**Effective electron mass, electronic permittivity and lattice parameter a across crystals with the antifluorite structure**

We ran PBE calculations in Quantum ESPRESSO on 10 crystals with the antifluorite structure, and what you see in the table are the resulting effective electron mass, electronic permittivity and lattice parameter a.

```
crystal	electron mass (mₑ)	electronic relative permittivity	a (Å)
Li2O	0.525	2.9	4.6270
Rb2S	0.344	3.2	7.8018
K2Se	0.324	3.3	7.7184
Rb2Se	0.317	3.3	8.1163
K2Te	0.302	3.5	8.2012
Li2S	0.405	3.9	5.7054
Na2Se	0.234	3.9	6.8584
Na2Te	0.214	4.3	7.3399
Li2Se	0.380	4.3	6.0002
Li2Te	0.359	5.0	6.5031
```

Knowing the lattice parameter a of a crystal in this table doesn't really tell you much about its electronic permittivity.